Table of computed maximum gap near the Fermi level and outward shift of the neighbours for point defects in crystals that contain tellurium

The table below lists the maximum gap near the Fermi level and outward shift of the neighbours of 17 point defects in crystals that contain tellurium. All values were calculated with PBE in the unnamed code.

| crystal | crystal structure | defect | max. gap near the Fermi level (eV) | mean outward shift of neighbours (Å) |
|---|---|---|---|---|
| Cd2TeSe | R3m | Te vacancy, −1.2% biaxial strain in the (0001) plane, cell of 27 atoms | 0.9 | −0.37 |
| Ga2TeS2 | I4_1md | Te vacancy, cell of 39 atoms | 1.0 | −0.34 |
| MgCd4Te4S | Cm | Cd vacancy (site 4 of 4), cell of 29 atoms | 0.9 | −0.25 |
| MgZn2CdTe4 | P-4m2 | Te vacancy (next to 2 Mg and 2 Zn), cell of 31 atoms | 1.3 | −0.23 |
| Mg4TeSe3 | R3m | Se vacancy (site 2 of 3), −3% biaxial strain in the (0001) plane, cell of 31 atoms | 1.3 | −0.23 |
| Mg2Cd2TeSe3 | P3m1 | Cd vacancy (next to 4 Se), cell of 31 atoms | 1.2 | −0.11 |
| Zn4Cd2Te3S3 | Cm | Te vacancy (site 1 of 3), cell of 35 atoms | 1.1 | −0.07 |
| ZnCdTe2 | R3m | Te vacancy (next to 1 Cd and 3 Zn), cell of 27 atoms | 1.2 | 0.01 |
| Zn4Cd4Te7S | Cm | Zn vacancy (site 2 of 4), cell of 31 atoms | 0.9 | 0.02 |
| MgCd2Te2S | I-4m2 | Te-on-Cd antisite, cell of 30 atoms | 0.2 | 0.12 |
| Ge3SnTe2Se2 | Pm | Te-on-Se antisite (3-fold site), cell of 32 atoms | 0.3 | 0.13 |
| Zn2CdTe3 | P3m1 | Cd-on-Zn antisite (site 1 of 2), cell of 24 atoms | 0.7 | 0.13 |
| Be3CdTe2S2 | R3m | Cd-on-Te antisite (site 1 of 2), cell of 32 atoms | 0.8 | 0.15 |
| Cd3Te2Se | P3m1 | Cd-on-Se antisite, cell of 24 atoms | 0.4 | 0.17 |
| Zn4Te2SeS | Cm | Zn-on-S antisite, cell of 32 atoms | 0.7 | 0.19 |
| Sc3BiTe3Se2S | – | Te vacancy (next to 3 Sc), sheet, cell of 19 atoms | 0.6 | 0.27 |
| Cu3TeS3Cl | Cm | S vacancy (site 2 of 2), +0.5% biaxial strain in the (11-20) plane, cell of 31 atoms | 0.7 | 0.38 |

Crystals with a larger maximum gap near the Fermi level generally have a smaller outward shift of the neighbours, although the relation is not strict. The Zn-on-S antisite in Zn4Te2SeS and the Te-on-Cd antisite in MgCd2Te2S do not follow the tendency. The maximum gap near the Fermi level is 0.7 eV for the Zn-on-S antisite in Zn4Te2SeS and 0.2 eV for the Te-on-Cd antisite in MgCd2Te2S, so larger for the Zn-on-S antisite in Zn4Te2SeS, while the outward shift of the neighbours of the Zn-on-S antisite in Zn4Te2SeS (0.19 Å) is larger than that of the Te-on-Cd antisite in MgCd2Te2S (0.12 Å).